### Computed density of states near the Fermi level, work function and surface energy for a set of films that contain potassium

The density of states near the Fermi level, work function and surface energy given below for 10 films that contain potassium were obtained from PBE calculations performed with VASP 6.6.1.

| crystal | crystal structure | film | DOS within 0.2 eV of the Fermi level (states/eV per atom) | work function (eV) | surface energy (J/m²) |
|---|---|---|---|---|---|
| K2WCl6(111) | Fm-3m | 5.8 Å | 1.4 | 4.1 | 0.06 |
| KNaAu2(110) | P4/mmm | 5.3 Å | 0.2 | 2.9 | 0.22 |
| KTl2Bi(110) | Heusler | 8.6 Å | 0.4 | 3.0 | 0.23 |
| KTiS2(11-20) | R-3m | 7.3 Å | 0.4 | 2.9 | 0.28 |
| KNi2S2(101) | I4/mmm | 11.0 Å | 1.0 | 4.2 | 0.32 |
| KNiS2(001) | C2/c | 10.2 Å | 0.8 | 4.8 | 0.40 |
| KZn2Ga2(100) | P4/nmm | 8.9 Å | 0.5 | 3.4 | 0.47 |
| KMnP(100) | P4/nmm | 7.6 Å | 0.7 | 3.1 | 0.65 |
| KFe2As2(101) | I4/mmm | 3.6 Å | 0.6 | 4.2 | 0.79 |
| KLaAl8(010) | C2/m | 8.9 Å | 0.4 | 3.7 | 0.80 |

Crystals with a higher density of states near the Fermi level generally also have a larger work function, although the trend is not without exceptions. K2WCl6(111) and KNiS2(001) depart from this trend: K2WCl6(111) has the higher density of states near the Fermi level (1.4 states/eV per atom against 0.8 states/eV per atom), yet its work function is smaller (4.1 eV against 4.8 eV).